**Computed elastic constant C11 and shear modulus of crystals of three elements**

In this experiment 11 crystals of three elements were calculated with PBE in GPAW 26.7.0, and their elastic constant C11 and shear modulus are set out below.

```
crystal          structure  C11 (GPa)  shear modulus (GPa)
WSiGe                 I4mm      359.2                  156
MgSnS2              P4/mmm      103.0                   34
AlInS3            P6_3/mmc      114.6                   32
GaAlSb2               P3m1       89.8                   28
Cr2CdSe4            spinel       89.0                   26
Ba4Se3S              Pm-3m       82.8                   22
CsHgF3    cubic perovskite       80.4                   17
Ga2CdTe4               I-4       38.4                   16
InTlTe2             I4/mcm       29.2                   11
RbHgBr3   cubic perovskite       38.9                    8
Tl3ICl2              P-6m2       19.9                    5
```

- No crystal in the table exceeds WSiGe in shear modulus (156 GPa), and none falls below Tl3ICl2 (5 GPa).
- Sorting the table by shear modulus shows the elastic constant C11 increasing for the most part.
- MgSnS2 and AlInS3 do not fit the pattern. With 34 GPa, MgSnS2 has a higher shear modulus than AlInS3 with 32 GPa, yet the elastic constant C11 of MgSnS2 (103.0 GPa) is lower than that of AlInS3 (114.6 GPa).